We calculated the formation energy and maximum atomic spin moment of 13 crystals of space group I4/mmm with PBEsol, using Quantum ESPRESSO 7.5, and collect the values below. The mean atomic mass column is computed from the chemical formula alone.

| crystal | mean atomic mass (u) | formation energy (eV/atom) | max. spin moment of an atom (μB) |
|---|---|---|---|
| K2NiO2 | 33.8 | -1.153 | 1.201 |
| Ba2FeF6 | 49.4 | -3.189 | 3.311 |
| TiNi | 53.3 | -0.370 | 0.106 |
| Ba2Fe2S2OF2 | 56.1 | -2.051 | 3.147 |
| Fe4Ni | 56.4 | 0.035 | 2.695 |
| Fe2Co | 56.9 | 0.103 | 2.076 |
| Mn2FeCoNi12 | 58.1 | -0.063 | 3.152 |
| Fe4Ni3Pt | 74.3 | -0.096 | 2.698 |
| Hf2VN3 | 75.0 | -1.666 | 0.723 |
| K3Re2Br10O | 81.5 | -1.105 | 0.528 |
| BaVSb2 | 107.9 | -0.458 | 1.411 |
| BaMn2Pb2 | 132.3 | 0.056 | 3.670 |
| TiAu2 | 147.3 | -0.485 | 0.227 |

The maximum atomic spin moment is largest for BaMn2Pb2 at 3.670 μB and smallest for TiNi at 0.106 μB. We find no clear link between the formation energy and the maximum atomic spin moment for this set of crystals. Averaged over the 6 crystals that contain iron, the maximum atomic spin moment is 2.846 μB. The remaining crystals average 1.124 μB.